Results for crystals of four elements: maximum atomic spin moment, volume per atom and formation energy

Computed values of the maximum atomic spin moment, volume per atom and formation energy are given for 9 crystals of four elements. We used PBEsol within VASP.

```
crystal	max. spin moment of an atom (μB)	volume per atom (Å³)	formation energy (eV/atom)
MnCuSO (Cm)	3.67	12.86	-0.75
MnAl2Pt4Ir (R-3m)	3.57	14.52	-0.48
MnCoNi3Pt3 (Pmmm)	3.38	12.53	-0.14
VMnSb2Br2 (Pm)	3.21	23.70	-0.22
Fe2Ni4PdPt (Pm)	3.02	11.86	-0.09
ScFeBi2O6 (C2/m)	2.52	12.67	-1.71
Ca2MnZnO6 (P4/mmm)	1.82	10.79	-1.94
Cs2HfTiBr6 (P-3m1)	1.19	30.61	-1.51
Co2Pt2SiGe (P3m1)	0.76	13.37	-0.35
```

The volume per atom reaches its maximum of 30.61 Å³ for Cs2HfTiBr6. Its minimum, 10.79 Å³, belongs to Ca2MnZnO6. The table gives no clear link between the volume per atom and the maximum atomic spin moment.